# Computed formation energy and density for crystals that contain nitrogen

This table gives calculated formation energy and density for 6 crystals that contain nitrogen. The calculations used LDA and were run in VASP. The mean atomic mass is set by the formula alone, not by the calculations.

| crystal | mean atomic mass (u) | formation energy (eV/atom) | density (g/cm³) |
|---|---|---|---|
| La3LuN4 (Pm-3m) | 80.97 | -1.623 | 8.10 |
| Al3Ga3Sb5N (P3m1) | 76.08 | -0.007 | 4.97 |
| Sn3N4 (P31c) | 58.88 | 0.030 | 5.91 |
| RbInCuN2 (P-4m2) | 58.37 | 0.284 | 5.20 |
| TiZnN2 (I-42d) | 35.32 | -1.123 | 5.09 |
| B4PN3 (P-6m2) | 14.53 | -0.414 | 2.33 |

The highest density belongs to La3LuN4 (8.10 g/cm³), the lowest density to B4PN3 (2.33 g/cm³). The mean atomic mass mostly goes up with the density. RbInCuN2 and Al3Ga3Sb5N go against this. RbInCuN2 has the higher density (5.20 g/cm³ against 4.97 g/cm³), yet its mean atomic mass is lower (58.37 u against 76.08 u). Al3Ga3Sb5N has heavier atoms than RbInCuN2, yet it is less dense. Its atoms just take up more space: 25.4 Å³ each for Al3Ga3Sb5N, 18.6 Å³ for RbInCuN2.